The following table gives calculated band gap, lattice parameter a and density for 6 crystals of space group Pmm2 that contain mercury. The calculations used r2SCAN and were carried out in the unnamed plane-wave code. The mean atomic mass in the table is not a calculated result. It follows directly from the formula.

| crystal | band gap (eV) | a (Å) | density (g/cm³) | mean atomic mass (u) |
|---|---|---|---|---|
| Zr3Ag3Hg2 | 0.00 | 5.00 | 10.25 | 124.81 |
| Hg4SeS3 | 0.00 | 4.23 | 7.55 | 122.19 |
| CdHgSeS | 0.33 | 4.27 | 6.42 | 106.01 |
| ZnHgSeS | 0.51 | 4.03 | 6.47 | 94.25 |
| HgPbSeS | 0.55 | 4.40 | 6.63 | 129.71 |
| SrHgPBr | 0.97 | 4.51 | 5.37 | 99.77 |

In most rows, a higher density is paired with a smaller band gap. Treat this as a tendency, not a rule. When HgPbSeS and CdHgSeS are compared, the tendency is reversed: HgPbSeS has the higher density, 6.63 g/cm³ against 6.42 g/cm³, yet its band gap is larger, 0.55 eV against 0.33 eV.